Calculated maximum atomic spin moment and density of states near the Fermi level for crystals that contain nitrogen

The table below lists the maximum atomic spin moment and density of states near the Fermi level of 15 crystals that contain nitrogen. All values were calculated with WC in FLEUR MaX-R8.1. Before these calculations, the crystal structures had been relaxed with PBEsol.

\begin{tabular}{lrrr}
\hline
crystal & structure & max. spin moment of an atom (μB) & DOS within 0.2 eV of the Fermi level (states/eV per atom) \\
\hline
CuMoN2 & P6\_3/mmc & 0.0 & 0.9 \\
GaCo3N & Pm-3m & 0.8 & 0.6 \\
Nb2VN3 & Immm & 0.8 & 0.6 \\
CrMo2N & P6\_3/mmc & 1.0 & 1.1 \\
Fe2N & P-31m & 1.3 & 1.1 \\
Fe2N & P-3m1 & 1.6 & 1.1 \\
Mn2Co2N & P4/mmm & 1.7 & 1.4 \\
Ti2CrN3 & P-3m1 & 1.9 & 0.5 \\
Ti2CrN3 & Immm & 1.9 & 0.4 \\
HfNbCrN3 & P3m1 & 2.0 & 0.4 \\
TiNbCrN3 & P3m1 & 2.1 & 0.4 \\
NbCr2N3 & Immm & 2.1 & 0.3 \\
HfCrN2 & P-3m1 & 2.2 & 0.3 \\
Zr2Ti2CrN5 & Immm & 2.4 & 0.4 \\
GdN & rock salt & 7.0 & 0.1 \\
\hline
\end{tabular}

As a rule, crystals with a higher density of states near the Fermi level have a smaller maximum atomic spin moment, though the rule does not hold in every case. Mn2Co2N does not follow this pattern. Its density of states near the Fermi level of 1.4 states/eV per atom is higher than the 0.6 states/eV per atom of GaCo3N, yet its maximum atomic spin moment, 1.7 μB, is larger than that of GaCo3N (0.8 μB). Among these crystals, the maximum atomic spin moment is largest for GdN, where it reaches 7.0 μB. It is smallest for CuMoN2, at 0.0 μB.